Density, band gap and effective hole mass for a set of crystals of space group Cm

For 18 crystals of space group Cm, density, band gap and effective hole mass were computed with the unnamed code at the r2SCAN level and are collected below. Mean atomic mass is derived from composition, not from the calculations.

```
crystal         mean atomic mass (u)  density (g/cm³)  band gap (eV)  hole mass (mₑ)
AlGa2In3Sb6                   103.45              5.4            0.3             0.1
Zn3CdTe2SeS                    84.35              5.3            1.2             0.3
Al5Ga6InSb9As3                 82.86              4.9            0.6             0.1
Cd6SeS5                        76.14              4.9            1.4             0.3
CaMg2ZnCd2Se6                  71.06              4.2            2.0             0.6
SiGe11                         68.92              5.1            0.5             0.1
Ga4In2As3P3                    68.85              4.9            1.1             0.2
LaScTa2S8                      66.85              4.6            1.0             3.5
Zn2AlAgSe3S                    66.82              4.9            1.8             0.5
Si3GeSn2                       65.72              4.4            0.3             0.1
MgCu2SiSe3S                    56.06              4.4            1.5             0.5
CuAg2Se3C3N3                   49.52              3.5            2.0             0.6
Si5Ge3                         44.79              3.5            0.7             0.2
TaVMoO8                        41.44              5.2            1.4             2.3
Y2ScAlN4                       38.22              5.1            1.0             0.6
Sc2Zn2GaInO8                   38.09              5.2            2.3             2.0
YAl2InO6                       35.37              5.2            3.4             1.7
Al5BP6                         27.63              2.4            1.6             0.4
```

The data show a tendency for effective hole mass to be larger where band gap is larger. This does not hold for Zn2AlAgSe3S and LaScTa2S8: Zn2AlAgSe3S has the larger band gap (1.8 eV against 1.0 eV), but its effective hole mass is smaller (0.5 mₑ against 3.5 mₑ). On average, band gap is 2.4 eV for the 3 crystals that contain oxygen and 1.1 eV for the rest.